Table of mean nearest-neighbour distance and work function for films that contain aluminium

I ran LDA calculations in VASP 6.6.1 for 17 films that contain aluminium and collected their mean nearest-neighbour distance and work function in the table below.

```
crystal          crystal structure                     film  mean nearest-neighbour distance (Å)  work function (eV)
Al9Co5Ag6(111)                   –  11 Å, Ag at the surface                                 2.48                 5.1
Al2CoCu(110)                P4/mmm                    8.0 Å                                 2.41                 4.9
Al3NiPd(11-20)                P3m1                    4.1 Å                                 2.44                 4.8
AlRu(001)                    P2_13                    7.1 Å                                 2.46                 4.8
Mn5Al2Ga3(110)                   –   9 Å, Al at the surface                                 2.52                 4.6
Al2W(100)                     Cmmm                    3.7 Å                                 2.60                 4.6
ZrAl2Ru3(110)                    –  12 Å, Zr at the surface                                 2.55                 4.6
Al8Co3(100)                   C2/m                    4.0 Å                                 2.35                 4.4
AlNi(10-11)                 P6/mmm                    4.8 Å                                 2.33                 4.3
Li3AlMo2O6(100)               C2/m                   13.5 Å                                 1.93                 4.3
Al5Cu(001)                       –  13 Å, Al at the surface                                 2.64                 4.3
TaAl2Ni(100)                 I-4m2                    3.7 Å                                 2.49                 4.2
MgAl2(11-20)                 P-3m1                    5.9 Å                                 2.82                 4.0
Al2GaAsN2(100)               I-4m2                    6.8 Å                                 1.95                 3.9
Nb2AlN3(11-20)                   –   9 Å, Al at the surface                                 2.08                 3.8
MgAl4Cu(001)                     –  13 Å, Mg at the surface                                 2.63                 3.7
AlMoSi(001)                      –   8 Å, Al at the surface                                 2.57                 3.5
```

I see no clear relation between work function and mean nearest-neighbour distance in this table. No crystal in the table exceeds MgAl2(11-20) in mean nearest-neighbour distance (2.82 Å), and none falls below Li3AlMo2O6(100) (1.93 Å).